Calculated effective electron masses for crystals of space group P-3m1

For 9 crystals of space group P-3m1 I computed the effective electron masses with PBEsol in SIESTA, and the results are collected in the table below. The geometries used here come from an earlier relaxation with r2SCAN. The mean atomic mass is included for reference and follows from the formula, not from any calculation.

```
crystal     mean atomic mass (u)  electron mass (mₑ)
K3Mg2CdF9                  29.95                0.59
LaYAu2O4                   85.72                0.48
ZrHf2O6                    60.47                0.99
Hf2SnO6                    63.52                0.57
Sc2InN3                    41.13                0.51
K3MgCd2F9                  35.83                0.50
Ba3SrNb2O9                 55.29                0.82
Hf2TiO6                    55.65                1.80
Ba3Nb2ZnO9                 53.81                0.83
```

Comparing the effective electron mass with the mean atomic mass row by row, no consistent pattern shows up.